Ionisation energy and minimum direct gap results for films with (110) faces

The following ionisation energy and minimum direct gap values were obtained from GPAW with local orbitals calculations with PBEsol. The set comprised 11 films with (110) faces.

```
crystal           crystal structure                     film  ionisation energy (eV)  minimum direct gap (eV)
Ge2SnPb3Te6(110)                  –  10 Å, Ge at the surface                     4.5                     0.46
GeSn(110)               zinc blende          8.6 Å, H-capped                     4.3                     0.83
SnPbTe2(110)                      –  10 Å, Sn at the surface                     4.0                     0.29
CdS(110)                          –   10 Å, S at the surface                     6.0                     1.57
HgTe(110)               zinc blende                    9.2 Å                     4.8                     0.68
SiS2(110)                     I-42d                   11.4 Å                     6.4                     2.43
BeSe(110)               zinc blende                    7.3 Å                     6.0                     4.25
GaSb(110)               zinc blende                    4.3 Å                     4.7                     1.38
AgCl(110)                 rock salt                    9.6 Å                     5.4                     0.84
SnSiO4(110)                  C222_1                   10.2 Å                     8.2                     2.66
Si(110)                     diamond          3.8 Å, H-capped                     5.0                     2.14
```

A larger minimum direct gap mostly went together with a higher ionisation energy. BeSe(110) and SiS2(110) went against this trend. BeSe(110) had the larger minimum direct gap of the two (4.25 eV against 2.43 eV), yet its ionisation energy was lower: 6.0 eV against 6.4 eV. The upper end of the minimum direct gap range was 4.25 eV, for BeSe(110). The lower end was 0.29 eV, for SnPbTe2(110).